# Crystals of space group P-1 that contain oxygen and their calculated lattice parameter a, lattice parameter b and band gap

The lattice parameter a, lattice parameter b and band gap of 8 crystals of space group P-1 that contain oxygen were calculated with PBEsol, using GPAW, and are collected in the table.

```
crystal    a (Å)  b (Å)  band gap (eV)
HfTiGe2O8   4.57   5.43            1.7
Hf2SiSnO8   4.71   5.52            3.0
VCdAsO6     4.96   6.72            1.4
SrCaMg2O8   5.04   5.16            3.0
Rb4SiO4     6.73   6.84            2.7
SiGe2SnO8   4.48   5.31            1.8
BaCdAs2O7   5.82   7.33            2.6
Na4TiO4     5.74   5.75            3.4
```

- With 6.73 Å, Rb4SiO4 shows the largest lattice parameter a of the crystals listed, whereas SiGe2SnO8 shows the smallest lattice parameter a, 4.48 Å.
- The data show a tendency for the lattice parameter b to be larger in crystals whose lattice parameter a is larger.
- Comparing SrCaMg2O8 with HfTiGe2O8 gives a counterexample. The lattice parameter a of SrCaMg2O8 (5.04 Å) exceeds that of HfTiGe2O8 (4.57 Å), while the lattice parameter b of SrCaMg2O8 (5.16 Å) is smaller than that of HfTiGe2O8 (5.43 Å).
- BaCdAs2O7 and Na4TiO4 have nearly the same lattice parameter a (5.82 Å and 5.74 Å), but their lattice parameter b differs clearly: 7.33 Å against 5.75 Å.

Measured band gaps are usually larger than those obtained with PBEsol.